I ran rSCAN calculations in GPAW 26.7.0 for 14 crystals with the rock-salt structure, and the table gives the lattice parameter a, density and minimum direct gap that came out of them. I did not calculate the mean atomic mass. It comes directly from the chemical formula.

```
crystal  mean atomic mass (u)   a (Å)  density (g/cm³)  minimum direct gap (eV)
LiH                       4.0  4.0039              0.8                      3.5
NaF                      21.0  4.5970              2.9                      7.2
LiCl                     21.2  5.1111              2.1                      7.2
NaCl                     29.2  5.6045              2.2                      5.9
ScN                      29.5  4.4898              4.3                      1.3
CaS                      36.1  5.6944              2.6                      3.6
ZnO                      40.7  4.2638              7.0                      3.1
LiBr                     43.4  5.4874              3.5                      5.8
RbF                      52.2  5.6198              3.9                      6.5
KBr                      59.5  6.5787              2.8                      5.0
LiI                      66.9  6.0333              4.0                      5.0
CdS                      72.2  5.4469              5.9                      2.4
KI                       83.0  7.0856              3.1                      4.5
PbS                     119.6  5.9655              7.5                      0.6
```

Of all the crystals here, KI has the largest lattice parameter a (7.0856 Å), while LiH has the smallest (4.0039 Å). As a tendency, the mean atomic mass and the lattice parameter a rise together in this table. Compare CdS with CaS. Although CdS has the higher mean atomic mass, 72.2 u against 36.1 u, its lattice parameter a of 5.4469 Å is smaller than that of CaS, 5.6944 Å. The same kind of exception occurs with ZnO and LiCl. Although ZnO has a higher mean atomic mass (40.7 u, versus 21.2 u for LiCl), its lattice parameter a is smaller, namely 4.2638 Å versus 5.1111 Å. The series LiCl 5.1111 Å, LiBr 5.4874 Å, LiI 6.0333 Å differs in a single element, taken from successive rows of one group, and the lattice parameter a grows from each member to the next.